For 16 crystals that contain lead, the effective hole mass, formation energy and band gap were calculated in GPAW 26.7.0 at the PBE level and are listed below. No calculation is behind the mean atomic mass. It is fixed by the formula.

\begin{tabular}{lrrrr}
\hline
crystal & mean atomic mass (u) & hole mass (mₑ) & formation energy (eV/atom) & band gap (eV) \\
\hline
Mg3PbF8 (Cmmm) & 36.01 & 1.76 & -3.025 & 3.714 \\
HfTiPb2O6 (R3m) & 73.68 & 0.70 & -2.379 & 2.610 \\
CaAl4PbSe8 (P422) & 70.50 & 1.08 & -0.996 & 2.438 \\
CaPb2Cl6 (I4/mmm) & 74.13 & 2.25 & -1.453 & 2.425 \\
ZrTiPb2O6 (Fm-3m) & 64.95 & 0.47 & -2.350 & 2.370 \\
ZrSnPb2O6 (P4mm) & 72.03 & 1.10 & -1.925 & 2.213 \\
CaTi2PbO6 (I4mm) & 43.90 & 0.81 & -2.684 & 2.062 \\
Cs2Pb2I3Cl3 (Pmm2) & 116.73 & 0.26 & -1.336 & 1.861 \\
Cs2Pb2I3Br3 (Pmm2) & 130.06 & 0.19 & -1.266 & 1.623 \\
TaAlPb2O6 (P4/mmm) & 71.83 & 0.50 & -2.161 & 1.564 \\
SrAl4PbTe8 (P422) & 101.68 & 0.63 & -0.639 & 1.468 \\
PbGeO3 (R32) & 65.57 & 0.80 & -1.157 & 0.966 \\
Zn2HgPbTe4 (Cm) & 131.12 & 0.27 & -0.301 & 0.946 \\
Cu2SiPbSe4 (I-4) & 84.78 & 0.58 & -0.261 & 0.659 \\
TiCu2PbSe4 (I-4) & 87.26 & 0.57 & -0.506 & 0.445 \\
Pb2SeS (Fd-3m) & 131.36 & 0.13 & -0.553 & 0.398 \\
\hline
\end{tabular}

At the top of the effective hole mass range sits CaPb2Cl6 with 2.25 mₑ. At the bottom is Pb2SeS with 0.13 mₑ. Effective hole mass and mean atomic mass tend to move in opposite directions here, with some exceptions. Compare CaPb2Cl6 with ZrTiPb2O6. The effective hole mass of CaPb2Cl6 is larger (2.25 mₑ against 0.47 mₑ), yet its mean atomic mass (74.13 u) is higher than that of ZrTiPb2O6 (64.95 u). Another departure from the trend involves ZrSnPb2O6 and PbGeO3. Although the effective hole mass of ZrSnPb2O6 is larger (1.10 mₑ versus 0.80 mₑ), its mean atomic mass of 72.03 u is higher than the value of 65.57 u for PbGeO3. Of the crystals in the table, 3 contain calcium. Their mean effective hole mass is 1.38 mₑ, compared with 0.61 mₑ for the remainder.